**Calculated effective hole mass and effective electron mass of crystals of two elements**

For this exercise, the effective hole mass and effective electron mass of 8 crystals of two elements were calculated with WC, using Elk, and collected in the table below. We took the crystal structures as previously relaxed with PBE. Only the mean atomic mass was independent of the calculations, being fixed by the formula of each crystal.

```
crystal             mean atomic mass (u)  hole mass (mₑ)  electron mass (mₑ)
InP (wurtzite)                      72.9            0.10                0.03
SiGe (zinc blende)                  50.4            0.13                0.27
GaP (wurtzite)                      50.3            0.23                0.17
SnO2 (P4_2/mnm)                     50.2            1.42                0.16
AlP (zinc blende)                   29.0            0.34                0.32
AlP (wurtzite)                      29.0            0.43                0.32
BP (wurtzite)                       20.9            0.36                0.35
BN (wurtzite)                       12.4            0.70                0.41
```

On the whole, the effective electron mass was smaller where the mean atomic mass was higher. This did not hold for SiGe and SnO2. Although the mean atomic mass was higher for SiGe (50.4 u) than for SnO2 (50.2 u), the effective electron mass of SiGe (0.27 mₑ) was larger than that of SnO2 (0.16 mₑ).

With only one element exchanged for its heavier group partner at each step, the effective electron mass went down every time: BP 0.35 mₑ, AlP (wurtzite) 0.32 mₑ, GaP 0.17 mₑ, InP 0.03 mₑ. The effective electron mass was largest for BN and smallest for InP, with values of 0.41 mₑ and 0.03 mₑ.